## Band gap, elastic constant C12, volume per atom and elastic constant C11 calculated for crystals that contain sulfur

Calculated values of the band gap, elastic constant C12, volume per atom and elastic constant C11 are reported for 7 crystals that contain sulfur. VASP 6.6.1 was used throughout, with PBE as the method.

| crystal | band gap (eV) | C12 (GPa) | volume per atom (Å³) | C11 (GPa) |
|---|---|---|---|---|
| Mg5Se3S2 (I-4m2) | 2.706 | 26.8 | 25.29 | 78.82 |
| Li3SbS4 (P-43m) | 2.588 | 2.1 | 29.38 | 24.24 |
| NaCu3SO (R3m) | 1.928 | 32.4 | 18.99 | 41.90 |
| RuS2 (Pa-3) | 0.605 | 58.3 | 14.99 | 403.37 |
| ZrS2 (fluorite) | 0.000 | 50.6 | 20.46 | 210.63 |
| GaW4S8 (F-43m) | 0.000 | 70.1 | 18.12 | 155.99 |
| Cd3TeSeS (P3m1) | 0.000 | 33.4 | 30.56 | 65.33 |

In most cases, the band gap is smaller where the elastic constant C12 is higher. Contrary to this tendency, RuS2 has a higher elastic constant C12 than Cd3TeSeS (58.3 GPa against 33.4 GPa), while its band gap is larger (0.605 eV against 0.000 eV).

It is generally found that PBE gives volumes slightly above the measured values and, correspondingly, densities slightly below them.